The 9 crystals that contain hydrogen below are listed with their density and volume per atom, computed by PBE in VASP 6.6.1.

```
crystal           density (g/cm³)  volume per atom (Å³)
MgH2 (P4_122)                0.70                 20.77
Na16H (P1)                   1.01                 35.62
NaCa2H2 (P6/mmm)             1.13                 30.87
Mg3H2 (R-3c)                 1.82                 13.65
MgH2O2 (P-3m1)               2.32                  8.35
Zr3H2 (P6mm)                 5.05                 18.12
MoH3 (P6_322)                6.00                  6.85
HgH (WC type)               11.36                 14.74
Hf3H4 (Immm)                11.66                 10.98
```

A larger volume per atom mostly goes with a lower density in these crystals. Counter to this, HgH combines a larger volume per atom than MgH2O2 (14.74 Å³ against 8.35 Å³) with a higher density (11.36 g/cm³ against 2.32 g/cm³).

Although its volume per atom is larger, HgH is denser than MgH2O2. The reason is the mean atomic mass, which is 100.80 u for HgH and 11.66 u for MgH2O2. The volume per atom ranges from 6.85 Å³ for MoH3 to 35.62 Å³ for Na16H.